### Transverse speed of sound and mean nearest-neighbour distance of elemental crystals

Table entries give the transverse speed of sound and mean nearest-neighbour distance for 9 elemental crystals. These values come from PW91 calculations carried out in SIESTA 5.4.2.

<table>
<tr><th>crystal</th><th>structure</th><th>transverse speed of sound (km/s)</th><th>mean nearest-neighbour distance (Å)</th></tr>
<tr><td>Au</td><td>fcc</td><td>1.150</td><td>2.95</td></tr>
<tr><td>Nb</td><td>bcc</td><td>1.613</td><td>2.87</td></tr>
<tr><td>Pd</td><td>hcp</td><td>1.834</td><td>2.77</td></tr>
<tr><td>Zr</td><td>P6/mmm</td><td>2.620</td><td>2.99</td></tr>
<tr><td>Ti</td><td>fcc</td><td>2.741</td><td>2.91</td></tr>
<tr><td>Ir</td><td>fcc</td><td>3.067</td><td>2.74</td></tr>
<tr><td>Ni</td><td>fcc</td><td>3.310</td><td>2.48</td></tr>
<tr><td>Co</td><td>fcc</td><td>3.320</td><td>2.49</td></tr>
<tr><td>Ti</td><td>P6/mmm</td><td>3.672</td><td>2.71</td></tr>
</table>

The transverse speed of sound ranges from 1.150 km/s for Au to 3.672 km/s for Ti (P6/mmm). The transverse speed of sound and the mean nearest-neighbour distance tend to move in opposite directions. The tendency does not hold for Zr and Nb: Zr has the higher transverse speed of sound, 2.620 km/s against 1.613 km/s, but a larger mean nearest-neighbour distance, 2.99 Å against 2.87 Å.